Below are 10 crystals of two elements. For each one the table gives the net spin moment per atom and degree of spin polarisation near the Fermi level, as calculated with SCAN in VASP. Structure relaxation was done separately, with PBE, ahead of the calculations reported here.

```
crystal             net moment per atom (μB)  degree of spin polarisation (%)
NiPd (R-3m)                              0.6                             79.0
Ni3Pd (P-6m2)                            0.7                             78.7
MnAs (NiAs type)                         1.7                              4.4
MnSi (P2_13)                             1.0                             33.2
PrMg (CsCl type)                         1.4                             84.1
Ni3Pd (Fm-3m)                            0.6                             73.4
VO2 (P4_2/mnm)                           0.3                            100.0
Ni3Pd (Pmmm)                             0.7                             76.8
FeCo3 (Cu3Au type)                       2.0                             58.4
CrAs (Pnma)                              1.5                             59.2
```

For net spin moment per atom, the extremes are FeCo3 (2.0 μB), with the largest value, and VO2 (0.3 μB), with the smallest value. There is a general tendency for the degree of spin polarisation near the Fermi level to be lower in crystals whose net spin moment per atom is larger. Counterexample: PrMg, net spin moment per atom 1.4 μB, degree of spin polarisation near the Fermi level 84.1 %, against Ni3Pd (Fm-3m), net spin moment per atom 0.6 μB, degree of spin polarisation near the Fermi level 73.4 %. The net spin moment per atom is larger for PrMg, the degree of spin polarisation near the Fermi level higher. Splitting the table, the 4 entries that contain palladium come out at a mean net spin moment per atom of 0.6 μB, compared with 1.3 μB for the remainder.